Crystals of two elements, with calculated volume per atom and density

Calculations with RPBE in VASP 6.6.1 gave the volume per atom and density shown here. The table contains 15 crystals of two elements.

| crystal | structure | volume per atom (Å³) | density (g/cm³) |
|---|---|---|---|
| YPt5 | P6/mmm | 18.720 | 15.735 |
| AgW | Cmmm | 17.217 | 14.067 |
| PtSi | CsCl type | 14.771 | 12.545 |
| Pd3Sn | Cu3Au type | 16.871 | 10.777 |
| GaRu | CsCl type | 14.188 | 9.995 |
| HfNb3 | P-6m2 | 19.813 | 9.580 |
| Al3Ir | P6_3/mmc | 15.805 | 7.175 |
| CdTe | rock salt | 30.026 | 6.637 |
| AlMo | Cmmm | 15.576 | 6.553 |
| NbP | I4_1md | 16.333 | 6.297 |
| NbO2 | P4_2/mnm | 12.173 | 5.679 |
| VO2 | P4_2/mnm | 10.221 | 4.491 |
| TiO2 | rutile | 10.939 | 4.041 |
| Al2O3 | C2/m | 9.845 | 3.439 |
| SiC3 | P-4m2 | 8.195 | 3.248 |

Crystals with a larger volume per atom mostly have a higher density as well. This is a tendency, and exceptions occur. Against the trend, the density of CdTe is lower than that of PtSi, at 6.637 g/cm³ against 12.545 g/cm³. This holds although the volume per atom of CdTe is larger, at 30.026 Å³ against 14.771 Å³.

All densities here are computed in the same way. The mean atomic mass in u is divided by the volume per atom in Å³. The factor 1.6605 converts the result to g/cm³. Split the table by whether the crystals contain oxygen. The 4 that do have a mean volume per atom of 10.794 Å³. The others average 17.047 Å³.

Measured volumes are usually slightly smaller than those from RPBE. The calculated densities are thus slightly too low.